This table contains 8 crystals that contain copper together with their band gap, shear modulus and elastic constant C44. None of the values were taken from elsewhere, since I calculated all of them with PBEsol in Quantum ESPRESSO.

| crystal | structure | band gap (eV) | shear modulus (GPa) | C44 (GPa) |
|---|---|---|---|---|
| GaInCu2O4 | R-3m | 0.50 | 44 | 22.9 |
| SrCu2Se2 | I4/mmm | 0.74 | 24 | 14.6 |
| AlCu | NiAs type | 0.00 | 54 | 51.6 |
| RbCuF3 | cubic perovskite | 0.00 | 35 | 38.9 |
| Li2CuSb | F-43m | 0.46 | 39 | 66.0 |
| AlCuPt2 | P4/mmm | 0.00 | 95 | 114.9 |
| Al2NiCu | P4/mmm | 0.00 | 68 | 120.3 |
| AlCuO2 | P6_3/mmc | 1.95 | 83 | 38.9 |

As far as I can see, the elastic constant C44 tends to be lower where the band gap is larger, with some exceptions. For Li2CuSb and RbCuF3, the relation is reversed. The band gap of Li2CuSb is larger (0.46 eV against 0.00 eV), but its elastic constant C44 is higher (66.0 GPa against 38.9 GPa). Compared with measured band gaps, those from PBEsol are usually too small.